# Survey of films with (10-10) faces: surface energy and work function

Each of the 16 films with (10-10) faces in the table has its surface energy and work function from a calculation with PBEsol, run in Quantum ESPRESSO.

| crystal | crystal structure | film | surface energy (J/m²) | work function (eV) |
|---|---|---|---|---|
| Pd(10-10) | P6_3/mmc | 7.1 Å | 1.81 | 5.367 |
| MnZnSe2(10-10) | P-3m1 | 13.0 Å | 0.50 | 5.062 |
| WN(10-10) | wurtzite | 5.0 Å | 1.40 | 5.015 |
| Be2Fe(10-10) | P6_3/mmc | 7.2 Å | 3.22 | 4.877 |
| Ni3Mo2P(10-10) | P6_3/mmc | 12.2 Å | 2.91 | 4.847 |
| Pd2Ge(10-10) | P-62m | 17.4 Å | 1.58 | 4.793 |
| Tc(10-10) | hcp | 11.8 Å | 2.90 | 4.596 |
| HgTe(10-10) | P3_221 | 9.1 Å | 0.44 | 4.476 |
| TaNbN2(10-10) | P-3m1 | 5.0 Å | 2.33 | 4.445 |
| VMoC2(10-10) | R-3m | 5.2 Å | 3.02 | 4.442 |
| PdPt2Sn6(10-10) | P-3m1 | 7.9 Å | 0.87 | 4.431 |
| ZrTi2N3(10-10) | P-3m1 | 10.6 Å | 2.90 | 4.006 |
| Hf2HC(10-10) | R-3m | 4.7 Å | 2.42 | 3.999 |
| ZrTi(10-10) | P-3m1 | 10.5 Å | 1.88 | 3.923 |
| V2N3(10-10) | P-3m1 | 7.2 Å | 2.37 | 3.756 |
| CaNi2Si(10-10) | P6_3/mmc | 6.8 Å | 1.86 | 3.482 |

The work function ranges from 3.482 eV for CaNi2Si(10-10) to 5.367 eV for Pd(10-10). The surface energy does not follow the work function in any clear way within this set.